### Formation energy, volume per atom and Fermi velocity for a set of crystals of two elements

The table lists the formation energy, volume per atom and Fermi velocity of 6 crystals of two elements. All values were calculated with r2SCAN in VASP.

| crystal | structure | formation energy (eV/atom) | volume per atom (Å³) | mean Fermi velocity (×10⁵ m/s) |
|---|---|---|---|---|
| YS | P6_3/mmc | -2.03 | 25.67 | 4.6 |
| NbAg | R-3m | 0.31 | 17.59 | 6.1 |
| Cu3Sn | Fm-3m | 0.08 | 14.10 | 13.1 |
| MgBi | NiAs type | -0.13 | 27.92 | 7.2 |
| In2Cu | antifluorite | -0.07 | 20.81 | 13.1 |
| LuS | zinc blende | -1.75 | 25.98 | 6.4 |

The largest volume per atom in the table belongs to MgBi (27.92 Å³). The smallest volume per atom belongs to Cu3Sn (14.10 Å³). Crystals with a larger volume per atom tend to have a lower formation energy. Compare MgBi with YS. The volume per atom of MgBi is larger, at 27.92 Å³ against 25.67 Å³. But its formation energy is higher, at -0.13 eV/atom against -2.03 eV/atom.